**Results for crystals of space group R32: formation energy and lattice parameter a**

Each of the 10 crystals of space group R32 below is given with its formation energy and lattice parameter a. These were calculated with PBEsol in CP2K 2026.2.

| crystal | formation energy (eV/atom) | a (Å) |
|---|---|---|
| Au5Sb | 0.0644 | 5.20 |
| AlInO3 | -2.2297 | 5.22 |
| LuAlO3 | -3.1976 | 5.26 |
| BaTiAl2O6 | -2.7566 | 5.32 |
| BaNbAl2O6 | -2.5736 | 5.35 |
| BaHfAl2O6 | -2.9751 | 5.36 |
| BaZrAl2O6 | -2.9638 | 5.38 |
| BaAl2SnO6 | -2.3811 | 5.39 |
| KLiTa2O6 | -2.7858 | 5.49 |
| KLiNb2O6 | -2.5337 | 5.50 |

The lattice parameter a ranges from 5.20 Å for Au5Sb to 5.50 Å for KLiNb2O6. The formation energy does not follow the lattice parameter a in any clear way. The series BaTiAl2O6 5.32 Å, BaZrAl2O6 5.38 Å, BaHfAl2O6 5.36 Å changes one element down a group. The lattice parameter a neither rises nor falls all the way.